Using the unnamed code and PBEsol, we calculated the outward shift of the neighbours, maximum shift of a host atom and maximum gap near the Fermi level for 14 zinc vacancies, and the table shows the results.

```
crystal     crystal structure                                                                             defect  mean outward shift of neighbours (Å)  max. shift of a host atom (Å)  max. gap near the Fermi level (eV)
Zn3Ga2Se6                  R3                                                       Zn vacancy, cell of 43 atoms                                -0.407                          1.073                                0.67
Zn7TeSe2S4                R3m                                         Zn vacancy (site 4 of 7), cell of 41 atoms                                -0.273                          0.294                                0.32
MgZn6Te7                  R3m                                         Zn vacancy (site 2 of 6), cell of 41 atoms                                -0.196                          0.346                                0.97
ZnCdTe2                 P-4m2                                                       Zn vacancy, cell of 31 atoms                                -0.189                          0.195                                0.92
Zn2CdSe3               P6_3mc                                         Zn vacancy (site 1 of 2), cell of 47 atoms                                -0.129                          0.341                                0.77
Zn5CdTeSe5                 Cm                                         Zn vacancy (site 3 of 5), cell of 35 atoms                                -0.124                          0.255                                1.07
ZnSe                      R3m                                         Zn vacancy (site 2 of 4), cell of 31 atoms                                -0.121                          0.199                                1.27
Zn4SeS3                  P3m1                                         Zn vacancy (site 2 of 4), cell of 31 atoms                                -0.092                          0.208                                1.76
Zn3HgS4                    Pm  Zn vacancy (site 3 of 3), +2% biaxial strain in the (010) plane, cell of 31 atoms                                -0.013                          0.165                                1.11
Zn3CdAs8                 C222                                         Zn vacancy (site 2 of 2), cell of 23 atoms                                 0.006                          0.081                                0.38
Zn2Cd3TeS4              I-4m2                                                       Zn vacancy, cell of 29 atoms                                 0.028                          0.271                                1.08
Zn3TeO6                    R3                                         Zn vacancy (site 1 of 3), cell of 39 atoms                                 0.116                          0.217                                1.18
ZnF2                     Pbcn                                                       Zn vacancy, cell of 23 atoms                                 0.184                          0.209                                4.06
KLaZnH6                  P3m1                                                       Zn vacancy, cell of 53 atoms                                 0.207                          0.313                                1.54
```

Of all the crystals here, the Zn vacancy in KLaZnH6 has the largest outward shift of the neighbours (0.207 Å) and the Zn vacancy in Zn3Ga2Se6 the smallest (-0.407 Å). A larger outward shift of the neighbours mostly comes with a larger maximum gap near the Fermi level. Not every crystal fits. The Zn vacancy in Zn3CdAs8 has an outward shift of the neighbours of 0.006 Å and the Zn vacancy in MgZn6Te7 one of -0.196 Å, so the outward shift of the neighbours of the Zn vacancy in Zn3CdAs8 is larger. Yet the maximum gap near the Fermi level of the Zn vacancy in Zn3CdAs8 is smaller: 0.38 eV against 0.97 eV. Among the 6 crystals that contain selenium, the mean outward shift of the neighbours is -0.191 Å. The remaining crystals average 0.018 Å.